Aluminium vacancies in crystals that contain oxygen: calculated maximum shift of a host atom, maximum atomic spin moment and defect formation energy

Listed below are 10 aluminium vacancies in crystals that contain oxygen together with their maximum shift of a host atom, maximum atomic spin moment and defect formation energy, as calculated with PBEsol in the unnamed code.

```
crystal    crystal structure                                      defect  max. shift of a host atom (Å)  max. spin moment of an atom (μB)  defect formation energy (eV)
Na7Al3O8                 P-1  Al vacancy (site 1 of 3), cell of 35 atoms                           0.75                             0.792                          12.0
AlGa3O6                   Cm                Al vacancy, cell of 39 atoms                           0.46                             0.464                          12.5
ScAl3O6                   Cm  Al vacancy (site 2 of 3), cell of 29 atoms                           0.35                             0.505                          11.5
Sc2AlGaO6                 R3                Al vacancy, cell of 39 atoms                           0.29                             0.353                          12.6
LiAl5O8                 Pmna  Al vacancy (site 3 of 3), cell of 27 atoms                           0.25                             0.414                          12.4
Ti2AlCuO6                 R3                Al vacancy, cell of 39 atoms                           0.24                             0.511                           6.4
TaAlO4                  Pbcn                Al vacancy, cell of 47 atoms                           0.23                             0.291                          12.2
AlGaO3                   R32                Al vacancy, cell of 39 atoms                           0.22                             0.328                          12.2
Li2AlGaO4               C2/m                Al vacancy, cell of 31 atoms                           0.19                             0.355                          11.8
LaAlO3                  R-3c                Al vacancy, cell of 39 atoms                           0.13                             0.203                          12.4
```

The maximum atomic spin moment spans a range from 0.203 μB for the Al vacancy in LaAlO3 to 0.792 μB for the Al vacancy in Na7Al3O8. As a rule, crystals with a larger maximum atomic spin moment also tend to have a larger maximum shift of a host atom, though the tendency is not strict. The tendency breaks down for the Al vacancy in Ti2AlCuO6 and the Al vacancy in AlGa3O6: the Al vacancy in Ti2AlCuO6 has the larger maximum atomic spin moment of the two (0.511 μB against 0.464 μB), yet its maximum shift of a host atom (0.24 Å) is smaller than that of the Al vacancy in AlGa3O6 (0.46 Å).

We treat the defects as neutral, and take the pure elements as the source and sink of the exchanged atoms.